Table of formation energy and Young's modulus for crystals of space group I-4m2 that contain silicon

This table gives formation energy and Young's modulus for 9 crystals of space group I-4m2 that contain silicon. Calculations done in the unnamed code at the r2SCAN level.

<table>
<tr><th>crystal</th><th>formation energy (eV/atom)</th><th>Young's modulus (GPa)</th></tr>
<tr><td>ZrHfSi2O8</td><td>-3.44</td><td>286.1</td></tr>
<tr><td>LuNbSi2O8</td><td>-3.16</td><td>272.7</td></tr>
<tr><td>ZrPtRuSi2</td><td>-0.93</td><td>263.7</td></tr>
<tr><td>HfNiRuSi2</td><td>-0.75</td><td>258.0</td></tr>
<tr><td>HfPtRuSi2</td><td>-0.83</td><td>254.6</td></tr>
<tr><td>TiPtRuSi2</td><td>-0.68</td><td>197.2</td></tr>
<tr><td>LaTaSi2O8</td><td>-3.08</td><td>195.3</td></tr>
<tr><td>Si4Ge5Sn</td><td>0.05</td><td>135.7</td></tr>
<tr><td>PdSiGe</td><td>0.11</td><td>20.0</td></tr>
</table>

The Young's modulus of ZrHfSi2O8 is the highest here, 286.1 GPa. That of PdSiGe is the lowest, 20.0 GPa. Trend: higher formation energy, lower Young's modulus. It holds for most rows, not all.

HfNiRuSi2 and LaTaSi2O8 go against this. Formation energy: -0.75 eV/atom for HfNiRuSi2, -3.08 eV/atom for LaTaSi2O8. Young's modulus: 258.0 GPa for HfNiRuSi2, 195.3 GPa for LaTaSi2O8. So HfNiRuSi2 has the higher formation energy but the higher Young's modulus. 3 crystals contain hafnium. Their mean Young's modulus is 266.2 GPa. The others average 180.8 GPa. One element changes down a group: TiPtRuSi2 197.2 GPa, ZrPtRuSi2 263.7 GPa, HfPtRuSi2 254.6 GPa. Young's modulus does not rise or fall steadily.